Calculations with r2SCAN in the unnamed code give the defect formation energy and gap between filled and empty levels for the 6 point defects in crystals that contain cadmium in the table below.

| crystal | crystal structure | defect | defect formation energy (eV) | gap between filled and empty levels (eV) |
|---|---|---|---|---|
| BeCdGe2As4 | I-4 | Li interstitial, cell of 33 atoms | −0.02 | 0.000 |
| ZnCdHg2Te4 | I-4 | Cd-on-Zn antisite, cell of 32 atoms | 0.05 | 0.426 |
| Mg2ZnCdTe4 | Cm | Te vacancy (next to 3 Mg and 1 Zn), cell of 31 atoms | 3.85 | 1.395 |
| Cd3SeS2 | P3m1 | S vacancy (site 1 of 2), cell of 53 atoms | 3.26 | 1.503 |
| Cd3Se2S | Cm | Se vacancy (site 3 of 4), cell of 35 atoms | 2.86 | 1.729 |
| ZnCdC2O6 | R-3 | O vacancy, cell of 39 atoms | 4.55 | 3.409 |

Of all the crystals in the table, the O vacancy in ZnCdC2O6 has the highest defect formation energy, 4.55 eV, and the Li interstitial in BeCdGe2As4 the lowest, −0.02 eV. On the whole, the gap between filled and empty levels is larger where the defect formation energy is higher, although this is a tendency and not a strict rule. One exception: the Te vacancy in Mg2ZnCdTe4 has a higher defect formation energy than the Se vacancy in Cd3Se2S (3.85 eV against 2.86 eV), while its gap between filled and empty levels is smaller (1.395 eV against 1.729 eV).

All defects here are neutral. Their energies are given for atoms exchanged with the pure elements.